The density of states near the Fermi level and Fermi velocity shown here were obtained from LDA calculations in GPAW for 12 crystals that contain lead. The crystal structures used here had been relaxed beforehand with PBEsol. The mean atomic mass in the table was not a result of the calculations but followed directly from the formula of each crystal.

```json
[
  {"crystal": "Sc2ZnPb (P4/mmm)", "mean atomic mass (u)": 91, "DOS within 0.2 eV of the Fermi level (states/eV per atom)": 0.646, "mean Fermi velocity (×10⁵ m/s)": 3.1},
  {"crystal": "SnPbPF (Amm2)", "mean atomic mass (u)": 94, "DOS within 0.2 eV of the Fermi level (states/eV per atom)": 0.256, "mean Fermi velocity (×10⁵ m/s)": 5.3},
  {"crystal": "BaCdPb2 (Amm2)", "mean atomic mass (u)": 166, "DOS within 0.2 eV of the Fermi level (states/eV per atom)": 0.420, "mean Fermi velocity (×10⁵ m/s)": 5.7},
  {"crystal": "ZnPbTe2 (R-3m)", "mean atomic mass (u)": 132, "DOS within 0.2 eV of the Fermi level (states/eV per atom)": 0.220, "mean Fermi velocity (×10⁵ m/s)": 6.1},
  {"crystal": "CaLiPb2 (F-43m)", "mean atomic mass (u)": 115, "DOS within 0.2 eV of the Fermi level (states/eV per atom)": 0.440, "mean Fermi velocity (×10⁵ m/s)": 6.1},
  {"crystal": "SiSn2Pb (R3m)", "mean atomic mass (u)": 118, "DOS within 0.2 eV of the Fermi level (states/eV per atom)": 0.161, "mean Fermi velocity (×10⁵ m/s)": 6.2},
  {"crystal": "SiPbAs2 (P3m1)", "mean atomic mass (u)": 96, "DOS within 0.2 eV of the Fermi level (states/eV per atom)": 0.362, "mean Fermi velocity (×10⁵ m/s)": 6.5},
  {"crystal": "BaAg2Pb (R-3m)", "mean atomic mass (u)": 140, "DOS within 0.2 eV of the Fermi level (states/eV per atom)": 0.315, "mean Fermi velocity (×10⁵ m/s)": 6.7},
  {"crystal": "LiSnPb2 (Heusler)", "mean atomic mass (u)": 135, "DOS within 0.2 eV of the Fermi level (states/eV per atom)": 0.564, "mean Fermi velocity (×10⁵ m/s)": 7.9},
  {"crystal": "Li2AgPb (F-43m)", "mean atomic mass (u)": 82, "DOS within 0.2 eV of the Fermi level (states/eV per atom)": 0.266, "mean Fermi velocity (×10⁵ m/s)": 10.1},
  {"crystal": "SiGePb2 (C222)", "mean atomic mass (u)": 129, "DOS within 0.2 eV of the Fermi level (states/eV per atom)": 0.484, "mean Fermi velocity (×10⁵ m/s)": 10.5},
  {"crystal": "Si2Pb (I4/mmm)", "mean atomic mass (u)": 88, "DOS within 0.2 eV of the Fermi level (states/eV per atom)": 0.469, "mean Fermi velocity (×10⁵ m/s)": 10.8}
]
```

Across the table, the Fermi velocity did not follow the density of states near the Fermi level in any clear way. For the 4 crystals that contain silicon, the mean Fermi velocity came to 8.5 ×10⁵ m/s, compared with 6.4 ×10⁵ m/s for all the others. Of all the crystals in the table, Si2Pb had the highest Fermi velocity (10.8 ×10⁵ m/s), and Sc2ZnPb had the lowest Fermi velocity (3.1 ×10⁵ m/s).